## Crystals that contain zinc: maximum zone-centre phonon frequency without LO shift, elastic constant C13 and density

The maximum zone-centre phonon frequency without LO shift, elastic constant C13 and density listed here for 9 crystals that contain zinc are calculated values (SevenNet-0+D3(BJ), SevenNet).

```
crystal	structure	max. phonon at Γ, no LO shift (cm⁻¹)	C13 (GPa)	density (g/cm³)
Mg2Zn2CdO5	R3m	614	84.61	4.8
Zn5Te2Se2S	R3m	276	41.74	5.3
Zn4TeSeS2	P3m1	281	45.24	4.9
Mg2Zn5Te6S	R3m	291	32.11	4.9
MgZnSn2O6	R3	602	97.36	6.1
MgZn2CdO4	P3m1	589	93.80	5.2
ZnGeN2	R3m	762	95.17	5.9
MgZnF4	P-42_1m	502	73.32	4.0
MgZn6O7	R3m	597	91.99	5.2
```

- The highest elastic constant C13 belongs to MgZnSn2O6, at 97.36 GPa, and the lowest elastic constant C13 to Mg2Zn5Te6S, at 32.11 GPa.
- Crystals with a higher elastic constant C13 tend to have a higher maximum zone-centre phonon frequency without LO shift.
- An exception: MgZn2CdO4 has a higher elastic constant C13 than Mg2Zn2CdO5 (93.80 GPa against 84.61 GPa), yet its maximum zone-centre phonon frequency without LO shift is lower (589 cm⁻¹ against 614 cm⁻¹).
- Mean elastic constant C13: 39.70 GPa for the 3 crystals that contain sulfur, 89.38 GPa for the remaining ones.